All values in the table below are results of calculations with r2SCAN+rVV10 in VASP 6.6.1. They give the band gap and effective hole mass of 6 single layers that contain selenium. The structures used here are those obtained earlier by relaxation with PBE+D3(BJ).

| crystal | band gap (eV) | hole mass (mₑ) |
|---|---|---|
| Al2TeSe | 1.850 | 0.23 |
| Hf2SeS3 | 1.155 | 0.24 |
| GaIn5Te2Se4 | 1.450 | 0.26 |
| PtSnSe3S | 0.966 | 0.40 |
| Sn2Se3S | 1.059 | 0.41 |
| Sn3Se4S2 | 1.120 | 0.43 |

With respect to the band gap, the extremes are Al2TeSe at 1.850 eV and PtSnSe3S at 0.966 eV. A larger effective hole mass goes, as a rule, with a smaller band gap.

An exception is Sn3Se4S2 compared with PtSnSe3S. Although Sn3Se4S2 has the larger effective hole mass, 0.43 mₑ against 0.40 mₑ, its band gap of 1.120 eV is larger than the 0.966 eV of PtSnSe3S. Averaged over the 3 crystals that contain tin, the band gap is 1.048 eV, compared with 1.485 eV for the others.